Crystals that contain zirconium and their minimum direct gap, volume per atom and density

For 16 crystals that contain zirconium, the minimum direct gap, volume per atom and density were calculated with SCAN. The calculations were run in GPAW, and the results are collected in the table below. The mean atomic mass requires no calculation of the crystal. It is fixed by the composition.

\begin{tabular}{lrrrrr}
\hline
crystal & structure & minimum direct gap (eV) & mean atomic mass (u) & volume per atom (Å³) & density (g/cm³) \\
\hline
MgZrTlIr & F-43m & 1.39 & 128.0 & 17.80 & 11.9 \\
ZrIrSb & half-Heusler & 1.90 & 135.1 & 20.57 & 10.9 \\
MgZrInIr & F-43m & 1.53 & 105.6 & 17.56 & 10.0 \\
ZrHfO4 & Cmmm & 4.24 & 55.6 & 12.58 & 7.3 \\
ZrO2 & fluorite & 4.34 & 41.1 & 10.88 & 6.3 \\
ZrTeO & half-Heusler & 1.16 & 78.3 & 21.26 & 6.1 \\
ZrSeO & half-Heusler & 1.67 & 62.1 & 17.57 & 5.9 \\
Zr3SiO8 & R-3m & 3.89 & 35.8 & 10.40 & 5.7 \\
SrZrO3 & cubic perovskite & 4.28 & 45.4 & 14.12 & 5.3 \\
SrZrO3 & R3m & 4.40 & 45.4 & 14.18 & 5.3 \\
ZrC & zinc blende & 0.75 & 51.6 & 16.30 & 5.3 \\
ZrSO & half-Heusler & 1.95 & 46.4 & 15.79 & 4.9 \\
Zr2Si2SO7 & Cm & 3.65 & 31.9 & 12.33 & 4.3 \\
ZrSi3Ge4 & P3m1 & 0.62 & 58.2 & 23.06 & 4.2 \\
Li2ZrF6 & P-31m & 7.71 & 24.3 & 10.88 & 3.7 \\
ZrSiO4 & F-43m & 5.41 & 30.6 & 23.25 & 2.2 \\
\hline
\end{tabular}

Crystals with a higher mean atomic mass tend to have a higher density as well. ZrSi3Ge4 and ZrO2 run against this tendency. ZrSi3Ge4 has the higher mean atomic mass (58.2 u against 41.1 u), yet its density is lower (4.2 g/cm³ against 6.3 g/cm³). Heavier atoms do not make ZrSi3Ge4 denser than ZrO2. The atoms of ZrSi3Ge4 occupy more room, 23.06 Å³ per atom compared with 10.88 Å³. Because density is mean atomic mass over volume per atom, the larger volume leads to the lower density.